**Table of work function, mean nearest-neighbour distance and density of states near the Fermi level for films with (110) faces**

The table holds calculated work function, mean nearest-neighbour distance and density of states near the Fermi level. It covers 10 films with (110) faces. The calculations used revPBE in SIESTA.

```
crystal           crystal structure                    film  work function (eV)  mean nearest-neighbour distance (Å)  DOS within 0.2 eV of the Fermi level (states/eV per atom)
La3InCu6Au2(110)                  –  7 Å, Au at the surface               2.527                                 2.80                                                       0.59
TiN(110)                  rock salt                   8.9 Å               2.628                                 2.06                                                       0.39
La3InCu6Pd2(110)                  –  7 Å, Pd at the surface               2.611                                 2.78                                                       0.49
LaInCu2(110)                      –  7 Å, In at the surface               2.711                                 2.84                                                       0.67
LaMgAlAu(110)                 F-43m                  10.2 Å               2.973                                 2.98                                                       0.67
W(110)                          bcc                  11.3 Å               4.398                                 2.72                                                       0.67
La3Sc2InCu6(110)                  –  7 Å, Sc at the surface               2.351                                 2.87                                                       1.08
AlNi(110)                 CsCl type                   8.2 Å               4.494                                 2.47                                                       0.52
TiZn2Ni2Au(110)                P4mm                   6.3 Å               3.853                                 2.53                                                       0.64
PdSn4(110)                     Ccce                   8.6 Å               3.936                                 2.78                                                       0.45
```

The largest mean nearest-neighbour distance belongs to LaMgAlAu(110), at 2.98 Å. The smallest mean nearest-neighbour distance belongs to TiN(110), at 2.06 Å. As a rule, the mean nearest-neighbour distance is larger where the density of states near the Fermi level is higher. The rule is not strict. Compare W(110) and La3InCu6Au2(110). The density of states near the Fermi level of W(110) is higher: 0.67 states/eV per atom against 0.59 states/eV per atom. But its mean nearest-neighbour distance is smaller: 2.72 Å against 2.80 Å. The tendency also fails for TiZn2Ni2Au(110) compared with La3InCu6Pd2(110). TiZn2Ni2Au(110) has the higher density of states near the Fermi level (0.64 states/eV per atom against 0.49 states/eV per atom). Its mean nearest-neighbour distance is nevertheless smaller (2.53 Å against 2.78 Å).